### Computed mean nearest-neighbour distance and minimum optical phonon frequency for crystals of two elements

For this numerical experiment the mean nearest-neighbour distance and minimum optical phonon frequency of 21 crystals of two elements were calculated with r2SCAN, using the unnamed code, and the results are collected in the following table.

```
crystal	structure	mean nearest-neighbour distance (Å)	min. optical phonon at Γ (cm⁻¹)
WMo3	Fm-3m	2.73	174.49
Ge3Sn	P6_3mc	2.52	41.50
Si7Ge	Cm	2.36	102.11
SrSn3	Cu3Au type	3.43	-65.61
Ga2Pt	antifluorite	2.57	164.66
In2Ni	P4/mmm	2.67	78.03
TiO2	C2/m	1.85	126.30
NbAl5	P6_322	2.79	126.44
GaSb	R-3m	2.57	41.91
TiPd3	Cu3Au type	2.75	138.75
Al3In	Cu3Au type	2.97	92.73
ThTe2	Pnma	3.21	32.78
Ag3Rh	P-6m2	2.81	48.08
CrPt3	Cu3Au type	2.76	119.15
Cu3P	ReO3 type	2.17	-107.73
Ga3Ru	P4_2/mnm	2.45	67.75
NiRu	R-3m	2.57	139.57
LiGa3	Cu3Au type	2.83	93.88
Zr3Hf	Cu3Au type	3.19	97.34
ThB12	Fm-3m	1.83	249.75
TiGa3	Cu3Au type	2.79	146.48
```

The calculated mean nearest-neighbour distance reaches its largest value for SrSn3, namely 3.43 Å, and its smallest for ThB12, namely 1.83 Å. Across this table, the minimum optical phonon frequency and the mean nearest-neighbour distance show no clear relation to each other. A close match in minimum optical phonon frequency between TiO2 and NbAl5, 126.30 cm⁻¹ compared with 126.44 cm⁻¹, does not carry over to the mean nearest-neighbour distance, which is 1.85 Å for the former and 2.79 Å for the latter. The table below gives the computed phonon frequencies. By convention, an imaginary frequency is entered as a negative number, and its appearance shows that the structure is not stable in this form.